Product of resistivity and mean free path, density of states near the Fermi level, Drude plasma energy and density for a set of crystals that contain cobalt

The product of resistivity and mean free path, density of states near the Fermi level, Drude plasma energy and density in this table were calculated for 6 crystals that contain cobalt with PBEsol. The calculations were run in VASP.

```
crystal   structure  resistivity × mean free path (×10⁻¹⁶ Ω m²)  DOS within 0.2 eV of the Fermi level (states/eV per atom)  Drude plasma energy (eV)  density (g/cm³)
CoCu        WC type                                       6.122                                                      1.060                     6.419             9.32
Ta2CoNi        Pmmm                                       6.125                                                      0.993                     6.173            14.48
Co2AgIr        Pmm2                                       8.922                                                      1.082                     4.648            13.15
NbCo2Ni      P4/mmm                                      13.980                                                      0.677                     3.838             9.61
TiCoCuAg       P4mm                                      11.359                                                      0.888                     3.728             8.57
TiAl2Co         R3m                                      11.307                                                      0.978                     3.613             4.60
```

Crystals with a higher density mostly also have a higher Drude plasma energy. Co2AgIr goes against this trend. Its density is higher than that of CoCu, 13.15 g/cm³ against 9.32 g/cm³. Yet its Drude plasma energy is lower, 4.648 eV against 6.419 eV. The density ranges from 4.60 g/cm³ for TiAl2Co to 14.48 g/cm³ for Ta2CoNi.